**Table of density of states near the Fermi level, outward shift of the neighbours and maximum shift of a host atom for gold vacancies**

The table below lists the density of states near the Fermi level, outward shift of the neighbours and maximum shift of a host atom of 6 gold vacancies, as I calculated them with PBEsol in GPAW.

| crystal | crystal structure | defect | DOS within 0.4 eV of the Fermi level (states/eV per atom) | mean outward shift of neighbours (Å) | max. shift of a host atom (Å) |
|---|---|---|---|---|---|
| CdAu | R-3m | Au vacancy, cell of 31 atoms | 0.30 | -0.05 | 0.1 |
| Ag3Au3Sn2 | P-6m2 | Au vacancy, cell of 23 atoms | 0.30 | -0.05 | 0.1 |
| In2Au | antifluorite | Au vacancy, cell of 23 atoms | 0.35 | -0.14 | 0.1 |
| Li4Au2SiSn | R3m | Au vacancy (11-fold site), cell of 31 atoms | 0.27 | -0.04 | 0.2 |
| MnAuSn | half-Heusler | Au vacancy, cell of 23 atoms | 0.36 | -0.18 | 0.3 |
| Ga2InAu2 | P6_3/mmc | Au vacancy, cell of 29 atoms | 0.36 | -0.17 | 0.3 |

Where the outward shift of the neighbours is larger, the density of states near the Fermi level tends to be lower.